## Lattice parameter a and density in a set of crystals of space group P-4m2 that contain antimony

Here are 10 crystals of space group P-4m2 that contain antimony. The columns show lattice parameter a and density. These are calculated values. The method is PET-OMAD-S+D3(BJ), and the program is UPET 0.3.1. The mean atomic mass comes straight from the chemical formula. It is not part of the calculations.

```
crystal,a (Å),mean atomic mass (u),density (g/cm³)
Ga2SbAs,4.1129,84.0,5.66
Al5GaSb6,4.2988,77.9,4.61
GaInSb2,4.3972,107.0,5.86
B2SbAs,3.5001,54.6,5.95
GaAlSb2,4.2875,85.1,5.07
In2SbAs,4.4024,106.6,5.85
InAlSb2,4.4164,96.3,5.23
Al2SbAs,4.1382,62.7,4.14
GaBSb2,3.9204,81.0,6.10
Al2SbP,4.0581,51.7,3.62
```

The top value of the lattice parameter a belongs to InAlSb2: 4.4164 Å. The bottom value belongs to B2SbAs: 3.5001 Å. The lattice parameter a tends to follow the mean atomic mass. Crystals whose mean atomic mass is higher mostly have a lattice parameter a that is larger. An exception is Ga2SbAs compared with Al5GaSb6. Its mean atomic mass is higher: 84.0 u versus 77.9 u. Its lattice parameter a is smaller: 4.1129 Å versus 4.2988 Å. The mean lattice parameter a is 4.4053 Å for the 3 crystals that contain indium. It is 4.0451 Å for the remaining ones.